### Ionisation energy, band gap and electron affinity of sheets that contain tungsten from calculation

Here we gather the calculated ionisation energy, band gap and electron affinity of 6 sheets that contain tungsten. Every value was obtained with r2SCAN using VASP. It should be kept in mind that the geometries come from a prior relaxation with r2SCAN+D3(BJ).

```
crystal           form  ionisation energy (eV)  band gap (eV)  electron affinity (eV)
WMoTeSe3      2 layers                    4.72           1.06                     3.7
W2Se3S    single layer                    5.44           1.74                     3.7
WMoTe4    single layer                    4.94           1.17                     3.8
WMoSe4        2 layers                    5.26           1.38                     3.9
WMoSe2S2      3 layers                    5.26           1.14                     4.1
WS3           2 layers                    5.97           1.22                     4.7
```

The band gap ranges from 1.06 eV for WMoTeSe3 up to 1.74 eV for W2Se3S, so these two crystals mark the smallest and the largest band gap in the table. Crystals with a larger band gap tend to have a higher ionisation energy as well, although this is a tendency rather than a strict rule. A counterexample is provided by W2Se3S, whose band gap of 1.74 eV is larger than the 1.22 eV of WS3, while its ionisation energy (5.44 eV) is nevertheless lower than the 5.97 eV of WS3.